We calculated the volume per atom and density of 12 crystals of two elements with PBEsol+D3(BJ). The calculations were run in VASP, and the results are collected in the table below. The mean atomic mass needs no calculation of this kind, since it is fixed by the formula of each crystal.

```json
[
  {"crystal": "MnO2", "structure": "P-3m1", "mean atomic mass (u)": 28.98, "volume per atom (Å³)": 10.23, "density (g/cm³)": 4.70},
  {"crystal": "CaO", "structure": "I4_1md", "mean atomic mass (u)": 28.04, "volume per atom (Å³)": 13.10, "density (g/cm³)": 3.55},
  {"crystal": "ScRu3", "structure": "Cu3Au type", "mean atomic mass (u)": 87.04, "volume per atom (Å³)": 14.19, "density (g/cm³)": 10.19},
  {"crystal": "WGe", "structure": "rock salt", "mean atomic mass (u)": 128.24, "volume per atom (Å³)": 16.16, "density (g/cm³)": 13.18},
  {"crystal": "InP", "structure": "rock salt", "mean atomic mass (u)": 72.90, "volume per atom (Å³)": 19.63, "density (g/cm³)": 6.17},
  {"crystal": "LiPb", "structure": "R-3m", "mean atomic mass (u)": 107.07, "volume per atom (Å³)": 20.18, "density (g/cm³)": 8.81},
  {"crystal": "GaGe", "structure": "zinc blende", "mean atomic mass (u)": 71.18, "volume per atom (Å³)": 22.49, "density (g/cm³)": 5.25},
  {"crystal": "PdTe2", "structure": "CdI2 type", "mean atomic mass (u)": 120.54, "volume per atom (Å³)": 22.70, "density (g/cm³)": 8.82},
  {"crystal": "SbAs", "structure": "R3m", "mean atomic mass (u)": 98.34, "volume per atom (Å³)": 23.76, "density (g/cm³)": 6.87},
  {"crystal": "SnTe3", "structure": "Fm-3m", "mean atomic mass (u)": 125.38, "volume per atom (Å³)": 25.83, "density (g/cm³)": 8.06},
  {"crystal": "HgSe", "structure": "zinc blende", "mean atomic mass (u)": 139.78, "volume per atom (Å³)": 28.12, "density (g/cm³)": 8.25},
  {"crystal": "HgTe", "structure": "zinc blende", "mean atomic mass (u)": 164.09, "volume per atom (Å³)": 33.35, "density (g/cm³)": 8.17}
]
```

Broadly, the mean atomic mass follows the volume per atom: a larger volume per atom mostly goes with a higher mean atomic mass. SbAs and WGe show an exception. The volume per atom is larger for SbAs (23.76 Å³, against 16.16 Å³ for WGe), yet the mean atomic mass of SbAs is lower: 98.34 u against 128.24 u. A mean volume per atom of 27.29 Å³ is found for the 3 crystals that contain tellurium, against 18.65 Å³ for all other crystals in the table. The largest volume per atom in the table belongs to HgTe (33.35 Å³). The smallest volume per atom belongs to MnO2 (10.23 Å³).